For 11 point defects in crystals that contain indium, I calculated the maximum atomic spin moment and gap between filled and empty levels with LAK, using VASP. The values are collected below. These values refer to structures relaxed beforehand with PBE.

```
crystal	crystal structure	defect	max. spin moment of an atom (μB)	gap between filled and empty levels (eV)
InSb	zinc blende	Sb-on-In antisite, cell of 32 atoms	0.008	0.05
Al2InP3	P3m1	P vacancy (next to 3 Al and 1 In), cell of 23 atoms	0.081	0.00
AlGaInN3	Cm	Cd-doped, cell of 36 atoms	0.214	0.00
InTlP2S7	C2	25% Ge	0.326	1.01
Ga2In3As2P3	R3m	In vacancy (next to 4 P), cell of 29 atoms	0.333	0.00
Ba4In2Te2S5	P4/mbm	In vacancy, cell of 25 atoms	0.432	0.51
Al4GaInN6	P3m1	Al vacancy (site 3 of 4), cell of 35 atoms	0.494	0.00
Al5InN6	Cm	Al vacancy (site 5 of 5), cell of 35 atoms	0.511	0.21
Ga4InN5	R3m	Ga vacancy (site 4 of 4), cell of 29 atoms	0.533	0.24
LiInSnO4	Pmc2_1	In vacancy, cell of 27 atoms	0.544	0.00
AlIn5N6	P3m1	In vacancy (site 2 of 5), cell of 35 atoms	0.580	0.10
```

The gap between filled and empty levels does not follow the maximum atomic spin moment in any recognisable pattern here.